This table gives calculated values of the longitudinal speed of sound, shear modulus and Debye temperature for 11 crystals that contain phosphorus. All calculations were carried out with PBEsol in VASP.

| crystal | structure | longitudinal speed of sound (km/s) | shear modulus (GPa) | elastic Debye temperature (K) |
|---|---|---|---|---|
| Mg2PCl | R3m | 4.990 | 11.23 | 277.08 |
| In4SbAs2P | P-42m | 3.996 | 24.82 | 231.00 |
| CdPbP2 | I-42d | 3.892 | 25.04 | 228.62 |
| In4AsP3 | Pm | 4.565 | 30.35 | 276.25 |
| Mg2SiGeP4 | I-4 | 6.534 | 31.10 | 410.63 |
| Al4Sb2AsP | I-4 | 5.438 | 34.69 | 343.02 |
| Ga4Sb2AsP | Cm | 4.632 | 38.11 | 304.79 |
| Ga4SbP3 | P6_3mc | 5.361 | 45.13 | 366.98 |
| AlGa2BP2N2 | Pm | 7.618 | 78.69 | 607.29 |
| TaWMoP3 | P3m1 | 6.329 | 138.17 | 491.06 |
| RuOsP4 | P2_1/c | 7.336 | 156.34 | 599.01 |

- AlGa2BP2N2 has the highest longitudinal speed of sound in the table, at 7.618 km/s, whereas the lowest longitudinal speed of sound belongs to CdPbP2, at 3.892 km/s.
- Crystals with a higher longitudinal speed of sound tend to have a higher Debye temperature as well, although the trend is not perfect.
- The trend does not hold everywhere. Compare Mg2PCl and Ga4Sb2AsP, with a longitudinal speed of sound of 4.990 km/s and 4.632 km/s respectively. Although Mg2PCl has the higher longitudinal speed of sound, its Debye temperature of 277.08 K is lower than the 304.79 K found for Ga4Sb2AsP.
- The 4 crystals that contain arsenic have a mean longitudinal speed of sound of 4.658 km/s, compared with 6.009 km/s for the others.